# Calculated distance to the site's neighbours, change in volume per atom and maximum gap near the Fermi level for point defects in crystals that contain germanium

The table below lists the distance to the site's neighbours, change in volume per atom and maximum gap near the Fermi level of 10 point defects in crystals that contain germanium, all calculated with r2SCAN in the unnamed code.

\begin{tabular}{lrrrrr}
\hline
crystal & crystal structure & defect & mean distance to neighbours (Å) & change in volume (\%) & max. gap near the Fermi level (eV) \\
\hline
Mg2Ge & antifluorite & Bi-doped, cell of 48 atoms & 2.91 & 1.48 & 0.38 \\
GeS2 & I-42d & 12.5\% Te & 2.56 & 6.54 & 2.02 \\
MgGeP2 & I-42d & 10\% Ag & 2.50 & -0.46 & 1.26 \\
Si4Ge3 & R3m & 4.17\% P & 2.36 & -0.44 & 0.30 \\
ZnCu2GeS4 & Pmn2\_1 & 25\% Ga & 2.30 & 1.12 & 0.51 \\
Ge3N4 & P6\_3/m & 5.56\% Ag & 2.05 & 1.79 & 1.33 \\
GeO2 & P4\_12\_12 & In-doped, cell of 24 atoms & 2.04 & 1.87 & 2.45 \\
Si3Ge3N8 & Imm2 & In-doped, cell of 28 atoms & 2.04 & 3.68 & 2.81 \\
SiGe3O8 & C2 & Sb-doped, cell of 24 atoms & 1.98 & 6.61 & 1.90 \\
Si3GeO8 & Immm & Al-doped, cell of 48 atoms & 1.86 & -0.26 & 5.11 \\
\hline
\end{tabular}

A smaller maximum gap near the Fermi level is usually found in the crystals with a larger distance to the site's neighbours, although not in every case. The tendency does not hold for GeS2 with 12.5% Te and ZnCu2GeS4 with 25% Ga. The distance to the site's neighbours of GeS2 with 12.5% Te is larger, 2.56 Å compared with 2.30 Å, but its maximum gap near the Fermi level, 2.02 eV, is larger than that of ZnCu2GeS4 with 25% Ga, 0.51 eV. Among these crystals, Al-doped Si3GeO8 has the smallest distance to the site's neighbours, 1.86 Å, while Bi-doped Mg2Ge has the largest distance to the site's neighbours, 2.91 Å. The mean distance to the site's neighbours is 1.96 Å among the 3 crystals that contain oxygen and 2.39 Å among the rest.